### Summary of maximum atomic spin moment and maximum gap near the Fermi level in point defects in crystals that contain oxygen

BLYP calculations in SIESTA give the maximum atomic spin moment and maximum gap near the Fermi level shown below for 13 point defects in crystals that contain oxygen. All crystal structures had been relaxed with PBEsol before these calculations.

```
crystal	crystal structure	defect	max. spin moment of an atom (μB)	max. gap near the Fermi level (eV)
Zr3GeO8	I-42m	In-doped, cell of 24 atoms	0.08	3.78
Li2TaNbO6	R3	Li vacancy (site 1 of 2), cell of 39 atoms	0.10	3.31
Li2ZrWO6	R3	Nb-doped, cell of 40 atoms	0.17	3.04
Mg2SiO4	spinel	In-doped, cell of 28 atoms	0.18	3.88
AlGa2InO6	R3	Ga vacancy (site 1 of 2), cell of 39 atoms	0.41	2.65
SnSeO4	Pnma	In-doped, cell of 24 atoms	0.56	0.94
Ba3ZrSn2O9	P4/mmm	N-doped, cell of 30 atoms	0.80	0.20
Li2TiSiO5	P4/nmm	Si vacancy, cell of 35 atoms	0.88	2.19
Y2O3	C2/m	Ta-doped, cell of 45 atoms	0.97	3.64
LiHf2BiO6	R3	Ni-doped, cell of 40 atoms	1.02	0.91
MgZn2O3	P3m1	Ni-doped, cell of 36 atoms	1.57	0.91
AlFeO3	R32	Mn-doped, cell of 40 atoms	3.72	0.59
MnCr2O4	I4_1md	O vacancy (site 2 of 2), cell of 27 atoms	4.42	0.89
```

Crystals whose maximum atomic spin moment is larger tend to have a smaller maximum gap near the Fermi level. One case against the tendency is Ni-doped MgZn2O3 versus N-doped Ba3ZrSn2O9: maximum atomic spin moment 1.57 μB against 0.80 μB, but maximum gap near the Fermi level 0.91 eV against 0.20 eV, so the maximum gap near the Fermi level of Ni-doped MgZn2O3 is larger. Ta-doped Y2O3 is another exception: its maximum atomic spin moment is larger than that of the Ga vacancy in AlGa2InO6 (0.97 μB against 0.41 μB), yet its maximum gap near the Fermi level is larger (3.64 eV against 2.65 eV).